Below are the substitution energy and distance to the site's neighbours of 10 point defects in crystals that contain oxygen. They were calculated, not measured. The method was PBE, and the program was GPAW 26.7.0.

| crystal | crystal structure | defect | substitution energy (eV) | mean distance to neighbours (Å) |
|---|---|---|---|---|
| Co3O4 | Fd-3m | Al-doped, cell of 28 atoms | -3.721 | 1.83 |
| WMoO6 | P4mm | Ta-doped, cell of 32 atoms | -1.288 | 1.94 |
| HfSiSn2O8 | C2/m | Ge-doped, cell of 36 atoms | 0.195 | 1.95 |
| Y2O3 | Ia-3 | Sc-doped, cell of 40 atoms | 0.324 | 2.18 |
| Ta2O5 | Cmmm | Nb-doped, cell of 28 atoms | 0.476 | 2.01 |
| HfSnO4 | Cmmm | Bi-doped, +1.6% biaxial strain in the (100) plane, cell of 24 atoms | 2.322 | 2.24 |
| Zr3HfO8 | Amm2 | Nb-doped, cell of 24 atoms | 3.316 | 2.00 |
| Mg3ZnO4 | Pm-3m | S-doped, cell of 32 atoms | 4.546 | 2.33 |
| ZrO2 | Ccce | N-doped, −3.6% biaxial strain in the (110) plane, cell of 24 atoms | 5.585 | 2.43 |
| GeO2 | P4_2/mnm | Ag-doped, −2% biaxial strain in the (001) plane, cell of 24 atoms | 6.725 | 2.03 |

N-doped ZrO2 has the largest distance to the site's neighbours of the table, 2.43 Å. Al-doped Co3O4 has the smallest, 1.83 Å. In most pairs of crystals, the one with the larger distance to the site's neighbours also has the higher substitution energy.

Compare Sc-doped Y2O3 with Nb-doped Zr3HfO8. Sc-doped Y2O3 has the larger distance to the site's neighbours of the two, 2.18 Å against 2.00 Å. Its substitution energy is still lower, 0.324 eV against 3.316 eV. This pair is an exception. Nb-doped Ta2O5 and Ag-doped GeO2 are close in distance to the site's neighbours, with 2.01 Å and 2.03 Å. They are far apart in substitution energy, with 0.476 eV and 6.725 eV.

The defect energies assume neutral defects. Atoms added or removed are exchanged with the pure elements.